Table of effective electron masses for crystals that contain arsenic

This table collects calculated values of effective electron masses for 10 crystals that contain arsenic. The calculations used r2SCAN as implemented in the unnamed plane-wave code. The calculations start from structures relaxed with another method, PBE. The column of mean atomic masses is taken from the formulas rather than computed.

| crystal | electron mass (mₑ) | mean atomic mass (u) |
|---|---|---|
| Ga2In3As2P3 (Cm) | 0.050 | 72.67 |
| Al3In2As5 (C2) | 0.085 | 68.52 |
| Al2Ga3SbAs4 (Imm2) | 0.068 | 68.46 |
| AlGa2In2As2P3 (Cm) | 0.085 | 63.88 |
| Al2SbAs (Cm) | 0.152 | 62.66 |
| Mg6BiSbAs2 (Ama2) | 0.137 | 62.64 |
| AlInAsP (R3m) | 0.107 | 61.92 |
| GaAlAs2 (Cm) | 0.114 | 61.64 |
| Al2Ga2InAs2P3 (Cm) | 0.121 | 55.10 |
| Mg4As2O9 (P-3) | 0.391 | 26.07 |

Among these crystals, Mg4As2O9 reaches the largest effective electron mass. The crystal with the smallest effective electron mass is Ga2In3As2P3. Where the effective electron mass is larger, the mean atomic mass is usually lower. One exception is Al2SbAs. Its effective electron mass of 0.152 mₑ exceeds the 0.114 mₑ of GaAlAs2, but its mean atomic mass (62.66 u) is higher than that of GaAlAs2 (61.64 u).